**Crystals of space group Cmmm: density of states near the Fermi level and Fermi velocity**

Listed: density of states near the Fermi level and Fermi velocity of 10 crystals of space group Cmmm, computed with LDA (VWN) in FLEUR MaX-R8.1. A separate PBEsol relaxation preceded these calculations. The mean atomic mass is given by the chemical formula alone and was not calculated.

| crystal | DOS within 0.2 eV of the Fermi level (states/eV per atom) | mean Fermi velocity (×10⁵ m/s) | mean atomic mass (u) |
|---|---|---|---|
| MnNi2Pt | 1.069 | 2.82 | 91.85 |
| HfTiSi2 | 0.496 | 4.01 | 70.63 |
| Fe2PdPt | 0.678 | 4.18 | 103.30 |
| HfTiGe2 | 0.483 | 3.77 | 92.90 |
| FeCo | 1.024 | 3.21 | 57.39 |
| FeNi2Pt | 1.071 | 2.73 | 92.08 |
| FePt3 | 1.026 | 3.72 | 160.27 |
| WMo | 0.548 | 7.78 | 139.90 |
| Ni2PdPt | 1.738 | 2.46 | 104.72 |
| NbAg | 0.771 | 5.29 | 100.39 |

At 1.738 states/eV per atom, the density of states near the Fermi level of Ni2PdPt is the highest in the table. The lowest is that of HfTiGe2, at 0.483 states/eV per atom. A higher density of states near the Fermi level mostly goes with a lower Fermi velocity here. Compare NbAg (density of states near the Fermi level 0.771 states/eV per atom, Fermi velocity 5.29 ×10⁵ m/s) with HfTiGe2 (density of states near the Fermi level 0.483 states/eV per atom, Fermi velocity 3.77 ×10⁵ m/s). NbAg has the higher density of states near the Fermi level, yet the higher Fermi velocity. A mean density of states near the Fermi level of 1.293 states/eV per atom is found for the 3 crystals that contain nickel, against 0.718 states/eV per atom for the rest.